# Density, formation energy and volume per atom in a set of crystals of space group P4/mmm that contain bromine

This table gathers calculated density, formation energy and volume per atom for 7 crystals of space group P4/mmm that contain bromine. The calculations were done in UPET 0.3.1 with PET-OMAD-S. The mean atomic mass simply follows from each formula and does not come from the calculations.

\begin{tabular}{lrrrr}
\hline
crystal & density (g/cm³) & mean atomic mass (u) & formation energy (eV/atom) & volume per atom (Å³) \\
\hline
Li2PdBr4 & 4.2 & 62.8 & -1.016 & 24.8 \\
Na3I2Br & 3.8 & 67.1 & -1.327 & 29.5 \\
K3I2Br & 3.5 & 75.2 & -1.620 & 35.4 \\
Rb3I2Br & 4.2 & 98.4 & -1.654 & 38.7 \\
CsSnI2Br & 4.5 & 117.1 & -1.162 & 43.2 \\
Cs3I2Br & 4.7 & 122.1 & -1.735 & 43.0 \\
CsPbIBr2 & 4.8 & 125.4 & -1.298 & 43.1 \\
\hline
\end{tabular}

CsSnI2Br has the largest volume per atom here, 43.2 Å³, while Li2PdBr4 has the smallest volume per atom, 24.8 Å³. On the whole, the mean atomic mass goes up with the volume per atom: where the volume per atom is larger, the mean atomic mass tends to be higher too.

CsSnI2Br and Cs3I2Br go against this. Although CsSnI2Br has the larger volume per atom of the two, 43.2 Å³ against 43.0 Å³, its mean atomic mass is lower, 117.1 u against 122.1 u. Replacing one element by heavier members of its group, Na3I2Br 29.5 Å³, K3I2Br 35.4 Å³, Rb3I2Br 38.7 Å³, Cs3I2Br 43.0 Å³, raises the volume per atom each time.